For 11 films with (11-20) faces, the band gap, ionisation energy and electron affinity were computed at the PW91 level in GPAW and are listed here. All calculations started from structures that had been relaxed with PBEsol.

| crystal | crystal structure | film | band gap (eV) | ionisation energy (eV) | electron affinity (eV) |
|---|---|---|---|---|---|
| BaCaF4(11-20) | R-3m | 6.2 Å | 5.2 | 6.3 | 1.057 |
| Zn2SeS(11-20) | R3m | 3.9 Å | 2.6 | 6.0 | 3.322 |
| ZnHgSeS(11-20) | P3m1 | 8.0 Å | 1.3 | 5.7 | 4.342 |
| GaInBP3(11-20) | P3m1 | 3.7 Å | 1.7 | 5.4 | 3.698 |
| MgZnNF(11-20) | P-6m2 | 3.5 Å | 2.5 | 5.2 | 2.762 |
| Ga2AsP(11-20) | R3m | 5.9 Å | 0.3 | 5.2 | 4.846 |
| AlBN2(11-20) | P3m1 | 5.7 Å | 2.4 | 5.1 | 2.752 |
| GaAlAs2(11-20) | R3m | 6.0 Å | 0.3 | 5.1 | 4.849 |
| GeTe(11-20) | R3m | 4.2 Å | 0.4 | 4.5 | 4.056 |
| ScGaN2(11-20) | P3m1 | 8.4 Å | 1.9 | 4.4 | 2.571 |
| TiSiC2(11-20) | P3m1 | 9.7 Å | 1.0 | 4.3 | 3.330 |

The electron affinity and the band gap mostly moved in opposite directions: where the electron affinity was larger, the band gap was usually smaller. An exception to this was found in Zn2SeS(11-20) compared with ScGaN2(11-20): 3.322 eV against 2.571 eV for the electron affinity, which is larger for Zn2SeS(11-20), but 2.6 eV against 1.9 eV for the band gap, which is larger for Zn2SeS(11-20).